For 12 crystals that contain cadmium, the minimum direct gaps have been calculated with r2SCAN, using GPAW 26.7.0. The results are collected in the table below. Structural relaxation had been carried out in advance with PBE, and the resulting geometries were used as given. The mean atomic mass is given by the composition and is therefore independent of the calculations reported here.

| crystal | structure | minimum direct gap (eV) | mean atomic mass (u) |
|---|---|---|---|
| MgZn2CdO4 | P3m1 | 0.8 | 41.4 |
| Mg2ZnCdS4 | P4mm | 1.8 | 44.3 |
| Zn3CdO4 | P3m1 | 0.5 | 46.6 |
| CdSiGe2S5 | Cm | 1.1 | 49.6 |
| ZnCdO2 | P3m1 | 0.2 | 52.4 |
| CdZnS2 | P3m1 | 1.8 | 60.5 |
| In2CdS4 | spinel | 1.7 | 67.2 |
| Mg2ZnCdSe4 | P4mm | 1.0 | 67.8 |
| Cd2SeS | R-3m | 0.3 | 84.0 |
| MgCdTe2 | P3m1 | 1.8 | 98.0 |
| Zn3CdTe4 | P3m1 | 1.3 | 102.4 |
| CdTe | P3_121 | 0.6 | 120.0 |

For the 3 entries that contain oxygen, the mean minimum direct gap amounts to 0.5 eV, as against 1.3 eV for the remainder. For these crystals, minimum direct gap and mean atomic mass appear to vary independently of each other.